Results for point defects in crystals that contain indium: defect formation energy and maximum gap near the Fermi level

VASP 6.6.1 was used with PBEsol to calculate the defect formation energy and maximum gap near the Fermi level of 13 point defects in crystals that contain indium. The table gives the results.

| crystal | crystal structure | defect | defect formation energy (eV) | max. gap near the Fermi level (eV) |
|---|---|---|---|---|
| Ga3InO6 | R3 | Ga vacancy (site 2 of 3), cell of 39 atoms | 9.093 | 2.2 |
| Sc2GaInN4 | R-3m | Sc vacancy, cell of 31 atoms | 8.917 | 1.8 |
| AlGaIn2O6 | R3 | In vacancy (site 2 of 2), cell of 39 atoms | 7.623 | 1.8 |
| Al3Ga2InAs2P4 | P1 | Al vacancy (site 3 of 3), cell of 35 atoms | 4.301 | 0.8 |
| GaInP2 | P3m1 | In vacancy, cell of 35 atoms | 3.566 | 0.6 |
| ScGaInN3 | P3m1 | N interstitial, cell of 25 atoms | 2.961 | 0.2 |
| Al2GaInP4 | Pm | In interstitial, cell of 33 atoms | 2.959 | 1.1 |
| In2AsP | R3m | P interstitial, cell of 29 atoms | 2.467 | 0.3 |
| Al3In3AsP5 | P3m1 | As interstitial, cell of 37 atoms | 2.398 | 0.3 |
| Ga3InP4 | R3m | Ga-on-P antisite (site 3 of 4), cell of 32 atoms | 2.187 | 0.3 |
| InAlSb2 | Pmn2_1 | In vacancy, cell of 31 atoms | 2.156 | 0.3 |
| GaInTeSe | – | In vacancy, sheet, cell of 35 atoms | 1.979 | 0.3 |
| Y2InN3 | I4/mmm | Y-on-In antisite, cell of 30 atoms | -4.076 | 0.6 |

The maximum gap near the Fermi level tends to follow the defect formation energy. It is mostly larger where the defect formation energy is higher. The N interstitial in ScGaInN3 is an exception. Its defect formation energy is higher than that of the Y-on-In antisite in Y2InN3, 2.961 eV against -4.076 eV. Yet its maximum gap near the Fermi level is smaller, 0.2 eV against 0.6 eV. The crystals that contain gallium number 9. They have a mean defect formation energy of 4.843 eV. For the rest it is 0.736 eV.

The defects are neutral. Their energies are for atoms exchanged with the pure elements.